The following elastic constant C33 and Young's modulus of 12 crystals that contain germanium were calculated with VASP at the PBE level.

| crystal | structure | C33 (GPa) | Young's modulus (GPa) |
|---|---|---|---|
| SiGeSn2 | P3m1 | 102.1 | 56 |
| SiGe3Sn2 | P3m1 | 109.7 | 82 |
| TiGe2SnO6 | R3m | 140.2 | 98 |
| Zr2GeSnO8 | I-42m | 267.0 | 168 |
| MgGeN2 | P3m1 | 268.1 | 178 |
| Mg2GeO4 | P-3m1 | 309.9 | 150 |
| MgGeO3 | R32 | 335.0 | 244 |
| Si4GeC5 | I-4m2 | 364.7 | 413 |
| HfGeO4 | P-42_1m | 448.1 | 279 |
| GeSiC2 | R3m | 471.5 | 384 |
| GeSiC2 | P6_3mc | 473.7 | 384 |
| Si3GeC4 | P3m1 | 503.5 | 408 |

The Young's modulus of Si4GeC5, 413 GPa, is the highest Young's modulus listed, while that of SiGeSn2, 56 GPa, is the lowest Young's modulus. In general, the Young's modulus is higher where the elastic constant C33 is higher. Compare GeSiC2 (P6_3mc) with Si4GeC5: the elastic constant C33 is 473.7 GPa against 364.7 GPa, while the Young's modulus is 384 GPa against 413 GPa, so the Young's modulus of GeSiC2 (P6_3mc) is lower despite its higher elastic constant C33. The mean Young's modulus is 397 GPa for the 4 crystals that contain carbon and 157 GPa for all others.